**Crystals that contain lanthanum: computed volume per atom and density**

For 10 crystals that contain lanthanum, the volume per atom and density were obtained from SevenNet-l3i5 calculations carried out in SevenNet 0.13.0, and the results are compiled below. The values of the mean atomic mass are derived from the composition alone and are not results of the calculations.

| crystal | mean atomic mass (u) | volume per atom (Å³) | density (g/cm³) |
|---|---|---|---|
| LaRu3Si2 (P6/mmm) | 83.0 | 16.95 | 8.137 |
| LaTaO4 (Cmc2_1) | 64.0 | 14.05 | 7.560 |
| La2FeCoO6 (P4/mmm) | 48.9 | 11.90 | 6.818 |
| LaFeO3 (cubic perovskite) | 48.6 | 12.38 | 6.513 |
| LaTaO4 (I-4m2) | 64.0 | 16.47 | 6.452 |
| LaAl2InO6 (R32) | 40.4 | 10.76 | 6.227 |
| LaTaSi2O8 (I-4m2) | 42.0 | 12.03 | 5.795 |
| LaScAl2O6 (Fm-3m) | 33.4 | 10.42 | 5.320 |
| LaP (rock salt) | 84.9 | 27.57 | 5.116 |
| LaYAl2O6 (P2_1/c) | 37.8 | 13.47 | 4.657 |

The volumes per atom range from 10.42 Å³ for LaScAl2O6 to 27.57 Å³ for LaP. A larger volume per atom is generally accompanied by a higher mean atomic mass, although the trend is not strict. This tendency is not followed by LaYAl2O6 and La2FeCoO6. Although the volume per atom of LaYAl2O6 is larger (13.47 Å³ against 11.90 Å³), its mean atomic mass of 37.8 u is lower than the 48.9 u of La2FeCoO6.